### Table of density and volume per atom for crystals that contain hafnium

This table covers 12 crystals that contain hafnium. For each it gives density and volume per atom, as calculated with MACE-MPA-0 using MACE.

```
crystal               density (g/cm³)  volume per atom (Å³)
HfTiO4 (F-43m)                    2.9                27.711
Hf2TiSnO8 (P2)                    6.6                13.584
ZrHfC2 (R3m)                      7.6                16.132
BaSr2Hf3O9 (P4/mmm)               7.6                14.417
ZrHf2GeO8 (Amm2)                  8.0                11.271
Zr2HfTiPb4O12 (Amm2)              8.1                14.624
HfV2Si (Heusler)                  8.6                14.900
HfAl (WC type)                    8.8                19.429
Hf2TlSbO6 (Amm2)                  8.8                14.626
HfNbCrN3 (I4mm)                   9.4                10.736
Hf2TiVN4 (Cmmm)                  10.0                10.632
Hf3O (R-3c)                      13.4                17.107
```

The volume per atom ranges from 10.632 Å³ for Hf2TiVN4 to 27.711 Å³ for HfTiO4. Sorting these crystals by density gives no clear order in volume per atom. The density in g/cm³ equals 1.6605 times the mean atomic mass in u, divided by the volume per atom in Å³.